### Crystals that contain ruthenium: densities of states near the Fermi level

The table holds calculated densities of states near the Fermi level of 20 crystals that contain ruthenium. Method: AM05. Program: SIESTA. These calculations start from structures relaxed with another method, PBEsol. The column for mean atomic mass is not a result of the calculations. It is taken from the formula.

| crystal | DOS within 0.2 eV of the Fermi level (states/eV per atom) | mean atomic mass (u) |
|---|---|---|
| VRuO4 (Cmmm) | 0.586 | 36.00 |
| Ca2ZrRuO6 (P4/mmm) | 0.476 | 36.84 |
| NbRuO4 (Cmmm) | 0.654 | 43.00 |
| RuO2 (rutile) | 0.584 | 44.36 |
| Al4NiRu (R-3m) | 0.545 | 44.62 |
| Sr2ZrRuO6 (P4/mmm) | 0.468 | 46.35 |
| SrRuO3 (I4/mcm) | 0.675 | 47.34 |
| KLaRu2O6 (P4/mmm) | 0.702 | 47.61 |
| RuWO5 (Amm2) | 0.246 | 52.13 |
| RuSi2 (I4/mmm) | 0.628 | 52.41 |
| TiNiRuSi2 (I-4m2) | 0.576 | 52.76 |
| TaRuO4 (Cmmm) | 0.612 | 57.67 |
| ZrNiRuSi2 (I-4m2) | 0.473 | 61.43 |
| RuPbO3 (I4/mcm) | 0.757 | 71.25 |
| Ni3Ru5 (Pmm2) | 1.210 | 85.18 |
| TiRu2Mo (P4/mmm) | 0.744 | 86.49 |
| LuRuB (P-62m) | 0.727 | 95.62 |
| AgRu (Cmmm) | 1.460 | 104.47 |
| AgRu (WC type) | 1.412 | 104.47 |
| TiTaRu2 (P4/mmm) | 0.769 | 107.74 |

A higher density of states near the Fermi level mostly goes with a higher mean atomic mass. NbRuO4 and ZrNiRuSi2 break the trend. The density of states near the Fermi level is higher for NbRuO4 (0.654 states/eV per atom) than for ZrNiRuSi2 (0.473 states/eV per atom). The mean atomic mass is lower for NbRuO4 (43.00 u) than for ZrNiRuSi2 (61.43 u). VRuO4 and RuWO5 form a further exception. VRuO4 has the higher density of states near the Fermi level (0.586 states/eV per atom, with 0.246 states/eV per atom for RuWO5). Its mean atomic mass is nevertheless lower (36.00 u, with 52.13 u for RuWO5). Series with one element moving down a group: VRuO4 0.586 states/eV per atom, NbRuO4 0.654 states/eV per atom, TaRuO4 0.612 states/eV per atom. The density of states near the Fermi level does not change in one direction throughout. RuPbO3 and TiTaRu2 almost match in density of states near the Fermi level (0.757 states/eV per atom, 0.769 states/eV per atom). In mean atomic mass they differ clearly (71.25 u, 107.74 u).